## Lattice parameter a, degree of spin polarisation near the Fermi level and density calculated for crystals of space group P4/nmm

Calculations with r2SCAN, run in the unnamed code, gave the lattice parameter a, degree of spin polarisation near the Fermi level and density of 11 crystals of space group P4/nmm, which are listed in the table.

| crystal | a (Å) | degree of spin polarisation (%) | density (g/cm³) |
|---|---|---|---|
| ZrRuN | 3.0300 | 5 | 8.12 |
| VAu | 3.1945 | 24 | 13.29 |
| NiRuGe | 3.5751 | 46 | 9.80 |
| NbNiGe2 | 3.6607 | 31 | 8.31 |
| TbCuAs2 | 3.9097 | 81 | 8.28 |
| CaMnPF | 3.9332 | 21 | 3.74 |
| MnPbPF | 4.0165 | 13 | 7.17 |
| LaCoSi | 4.0584 | 18 | 6.21 |
| SrMnPF | 4.0820 | 28 | 4.37 |
| ThCo2Ge2 | 4.1596 | 2 | 10.03 |
| DyPt2Si2 | 4.1997 | 74 | 11.70 |

In this set, the degree of spin polarisation near the Fermi level was highest for TbCuAs2, with 81 %, and lowest for ThCo2Ge2, with 2 %. Within this set, knowing the degree of spin polarisation near the Fermi level of a crystal said little about its density. The results did not tell us which of these crystals can actually be made, and some of them have so far existed only on paper.